Maximum lasting d-shell moment and Sommerfeld coefficient of crystals that contain nickel

This table covers 15 crystals that contain nickel. Its columns give the maximum lasting d-shell moment and Sommerfeld coefficient, computed with PBEsol+DMFT using w2dynamics. The structures were relaxed beforehand. That was done with r2SCAN. The DMFT results are for the paramagnetic state at 600 K.

```
crystal,max. lasting moment of a d shell (μB),Sommerfeld coefficient γ (mJ/(K²·mol of atoms))
Zn2Ni6C (Fm-3m),0.020,0.4
NiIrSi2 (Pmc2_1),0.024,0.8
TaAl3Ni2 (P4/mmm),0.030,0.9
CoNiSi2 (Pmc2_1),0.099,1.0
In4NiPd (P4/mmm),0.040,1.1
NiTe2 (CdI2 type),0.069,1.4
Ni2BC (Amm2),0.095,1.5
Al3CoNiRu (P3m1),0.202,1.5
NiC (Cmcm),0.087,1.6
VNi3 (I4/mmm),0.250,1.9
Ni3Mo (Pmmn),0.148,2.5
Ta2Ni (I4/mcm),0.048,2.6
TiNi4Ge3 (Im-3m),0.275,2.7
Ni4Ir5 (I4/mmm),0.183,5.3
InNi3 (P6_3/mmc),0.179,6.3
```

In the table, TiNi4Ge3 has the largest maximum lasting d-shell moment. That value is 0.275 μB. At the other end sits Zn2Ni6C, with 0.020 μB. Put the Sommerfeld coefficient next to the maximum lasting d-shell moment. Where the Sommerfeld coefficient is larger, the maximum lasting d-shell moment is mostly larger as well. Ta2Ni and Al3CoNiRu break the pattern. The Sommerfeld coefficient of Ta2Ni is larger: 2.6 mJ/(K²·mol of atoms) against 1.5 mJ/(K²·mol of atoms). But its maximum lasting d-shell moment is smaller: 0.048 μB against 0.202 μB.